This table gives the in-plane Young's modulus and band gap of 10 single layers. Every value was computed with PBEsol using GPAW.

```
crystal    in-plane Young's modulus (N/m)  band gap (eV)
SnTeSe                              46.64           0.00
NiO                                104.28           0.00
AgF                                 14.94           0.00
In2Te3                              48.61           0.00
SnBiSbSe4                           83.50           0.44
SiPbCS                              54.79           0.60
BP                                 135.73           0.86
SrBi2Se4                            77.01           1.13
SbTeCl                              31.96           1.58
Mg3Br4Cl2                           34.72           5.16
```

Among all entries, BP shows the highest in-plane Young's modulus (135.73 N/m) and AgF the lowest (14.94 N/m). Between band gap and in-plane Young's modulus, the table shows no evident link.